### Debye temperature, longitudinal speed of sound, bulk modulus and volume per atom of crystals of space group Cm that contain carbon

Values: Debye temperature, longitudinal speed of sound, bulk modulus and volume per atom of 11 crystals of space group Cm that contain carbon, obtained from PET-OMat-S calculations run in UPET.

```
crystal     elastic Debye temperature (K)  longitudinal speed of sound (km/s)  bulk modulus (GPa)  volume per atom (Å³)
Si2Ge2PbC                             289                                 4.4                68.7                 20.60
LuScC3N6                              500                                 6.4               110.1                 11.69
SiGe5C4                               618                                 7.3               139.0                 13.53
Zr7HfC5N3                             655                                 7.7               226.8                 12.64
Nb3WC2                                447                                 6.1               229.8                 13.85
Zr5Hf2CN6                             570                                 6.9               236.2                 12.14
TaNb5CN2                              459                                 6.4               238.3                 13.91
Hf2Ta3CN4                             432                                 5.5               273.3                 11.30
Hf2TaNbWC5                            545                                 6.4               280.5                 11.55
Ta2W4C5N                              587                                 6.6               351.2                 10.82
WMo2C3                                706                                 7.9               354.8                 10.46
```

The bulk modulus is highest for WMo2C3, at 354.8 GPa, and lowest for Si2Ge2PbC, at 68.7 GPa. The volume per atom mostly falls as the bulk modulus rises: a higher bulk modulus tends to come with a smaller volume per atom.

TaNb5CN2 goes against this: its bulk modulus is higher than that of LuScC3N6 (238.3 GPa against 110.1 GPa), yet its volume per atom is larger (13.91 Å³ against 11.69 Å³). For the 4 crystals that contain tungsten, the bulk modulus averages 304.1 GPa. For the others it averages 184.6 GPa.